Listed are 8 crystals of the Cu3Au type with their mean nearest-neighbour distance, elastic constant C11, elastic constant C44 and Young's modulus, as calculated with PBEsol in GPAW.

```
crystal	mean nearest-neighbour distance (Å)	C11 (GPa)	C44 (GPa)	Young's modulus (GPa)
NaIn3	3.256	53	16.2	38.39
Li3As	2.782	52	24.1	47.01
Mg3Al	3.076	74	28.3	63.05
Cu3Ge	2.594	197	59.5	132.34
InCu3	2.684	159	69.4	114.99
Cu3Pt	2.600	239	89.3	164.03
TaZn3	2.735	228	104.3	210.05
Fe3Si	2.502	247	128.5	190.22
```

A higher elastic constant C11 generally goes with a smaller mean nearest-neighbour distance in this set. The trend does not hold for NaIn3 and Li3As. With 53 GPa against 52 GPa, the elastic constant C11 of NaIn3 is higher, while its mean nearest-neighbour distance, 3.256 Å against 2.782 Å, is larger.